**Calculated density, band gap and volume per atom of crystals of space group P-6m2 that contain selenium**

This table holds the density, band gap and volume per atom that I calculated for 8 crystals of space group P-6m2 that contain selenium. The calculations were done with r2SCAN in VASP 6.6.1.

| crystal | density (g/cm³) | band gap (eV) | volume per atom (Å³) |
|---|---|---|---|
| La2BeSb2Se | 4.64 | 0.7 | 36.3 |
| MgZnSe2 | 4.37 | 0.5 | 23.5 |
| Ca4As2Se | 2.49 | 0.4 | 37.0 |
| La2HfSe2N2 | 7.14 | 0.3 | 21.3 |
| Lu4AsPSe3 | 7.43 | 0.0 | 25.9 |
| Cd3Te2Se | 6.92 | 0.0 | 26.9 |
| Co2SeS | 7.11 | 0.0 | 13.4 |
| Cu2TeSe | 7.39 | 0.0 | 18.8 |

On the whole, a larger band gap goes with a lower density in this table. This does not hold for La2BeSb2Se and Ca4As2Se. Although La2BeSb2Se has the larger band gap (0.7 eV against 0.4 eV), its density of 4.64 g/cm³ is higher than that of Ca4As2Se, 2.49 g/cm³. I record a further deviation for La2HfSe2N2 relative to Cd3Te2Se: the band gap of La2HfSe2N2 (0.3 eV) is larger than that of Cd3Te2Se (0.0 eV), whereas the density of La2HfSe2N2 (7.14 g/cm³) is higher than that of Cd3Te2Se (6.92 g/cm³). I find the highest density for Lu4AsPSe3 (7.43 g/cm³) and the lowest for Ca4As2Se (2.49 g/cm³).